**Computed shear modulus, volume per atom and formation energy across a set of crystals of space group P-62m**

This table reports the shear modulus, volume per atom and formation energy of 18 crystals of space group P-62m, calculated with MACE-MPA-0 using MACE 0.3.16. Mean atomic masses were obtained from the formulas and are not outputs of the calculations.

```
crystal      shear modulus (GPa)  volume per atom (Å³)  mean atomic mass (u)  formation energy (eV/atom)
InAg5                      22.34                 18.68                   109                      −0.042
HfRhSi                     86.47                 15.90                   103                      −1.047
HfRuB                     116.05                 13.21                    97                      −0.743
Ta5NbN6                    90.08                 11.17                    90                      −1.025
Hf3P2S3                    26.38                 18.95                    87                      −1.141
Nb6As5P                   105.83                 17.16                    80                      −0.727
Ti3Co3Si2Pb                44.29                 14.81                    65                      −0.476
NbGaP                      24.99                 15.66                    65                      −0.433
Sc6VTe2                    27.84                 22.45                    64                      −0.520
Sc6TiTe2                   24.38                 23.34                    64                      −0.524
Li6NiPb2                   13.08                 18.72                    57                      −0.107
AlFe6Ge2                   35.00                 12.53                    56                      −0.072
BaSr5O6                    38.93                 18.24                    56                      −2.738
Ti3Co3Si2Sn                68.13                 14.19                    55                      −0.626
Ti3Co3Si2Ge                76.19                 13.28                    50                      −0.725
MnCoP                      99.19                 11.21                    48                      −0.654
VFeB                      131.82                  9.23                    39                      −0.558
Li18SbAs5                  30.05                 16.87                    26                      −0.689
```

In most cases, a larger volume per atom goes together with a lower shear modulus. One deviation concerns Nb6As5P and AlFe6Ge2, where the volume per atom is larger for Nb6As5P (17.16 Å³, compared with 12.53 Å³ for AlFe6Ge2) but the shear modulus of Nb6As5P (105.83 GPa) is higher than that of AlFe6Ge2 (35.00 GPa).